The table below gives the ionisation energy, surface energy and electron affinity of 13 films that contain carbon. I calculated all values with PBEsol in GPAW 26.7.0.

| crystal | crystal structure | film | ionisation energy (eV) | surface energy (J/m²) | electron affinity (eV) |
|---|---|---|---|---|---|
| LiBC(11-20) | P6_3/mmc | 6.9 Å | 4.55 | 2.98 | 3.416 |
| MoSi3C4(11-20) | P3m1 | 4.6 Å | 5.16 | 2.52 | 5.009 |
| NbSiC2(11-20) | R3m | 6.4 Å | 4.16 | 1.95 | 4.111 |
| Ge3C2(110) | Imm2 | 8.1 Å | 4.59 | 1.77 | 4.561 |
| Si3Ge2C3(110) | Fmm2 | 9.5 Å | 4.77 | 1.74 | 4.711 |
| Si2C(11-20) | P3m1 | 6.4 Å | 4.96 | 1.48 | 4.889 |
| Y2MgC2(11-20) | P-6m2 | 7.5 Å | 2.89 | 1.27 | 2.809 |
| SiGe5C6(10-10) | P31m | 4.8 Å | 4.84 | 1.24 | 4.718 |
| Si2CSO(010) | Cc | 12.3 Å | 6.11 | 1.09 | 4.117 |
| In2CS(11-20) | R3m | 5.7 Å | 4.81 | 0.95 | 4.374 |
| LiC(010) | Immm | 12.0 Å | 6.21 | 0.94 | 3.595 |
| Ge7C(11-20) | P3m1 | 9.5 Å | 4.55 | 0.53 | 4.408 |
| CdCN2(110) | I-42d | 10.3 Å | 6.00 | 0.30 | 3.802 |

In this table, the electron affinity and the ionisation energy show no clear relation to each other.